# Calculated values of elastic constant C44, elastic constant C12 and transverse speed of sound for crystals that contain silicon

This table collects our PBEsol results for the elastic constant C44, elastic constant C12 and transverse speed of sound of 11 crystals that contain silicon. We run all calculations in ABINIT 10.8.3.

```
crystal                C44 (GPa)  C12 (GPa)  transverse speed of sound (km/s)
CdMoSiO6 (P312)             37.5        164                             3.111
SiC (zinc blende)          244.5        137                             7.631
TiSiO4 (F-43m)              34.4        105                             3.719
HfNiSi (half-Heusler)       93.5        103                             3.167
SnSiO4 (F-43m)              35.2        102                             2.920
SiC (P-6m2)                103.5         90                             7.207
SiGe (zinc blende)          69.9         52                             3.822
SiGe (P-6m2)                43.8         45                             3.781
SiSn (zinc blende)          48.4         43                             2.921
SiSn (P-6m2)                25.8         40                             2.804
Si5Sn3 (P-4m2)              49.9         29                             3.148
```

As a tendency, the table pairs a higher elastic constant C44 with a higher transverse speed of sound. SiSn (zinc blende) and TiSiO4 go against this tendency: SiSn (zinc blende) has the higher elastic constant C44 (48.4 GPa against 34.4 GPa), yet its transverse speed of sound is lower, 2.921 km/s against 3.719 km/s. The tendency fails for HfNiSi and SiGe (P-6m2) too. Here HfNiSi reaches the higher elastic constant C44 (93.5 GPa against 43.8 GPa), and yet the transverse speed of sound of HfNiSi is lower than that of SiGe (P-6m2), at 3.167 km/s compared with 3.781 km/s. We split the table into the 4 crystals that contain tin and the others. The mean transverse speed of sound is 2.948 km/s for the first group and 4.634 km/s for the second.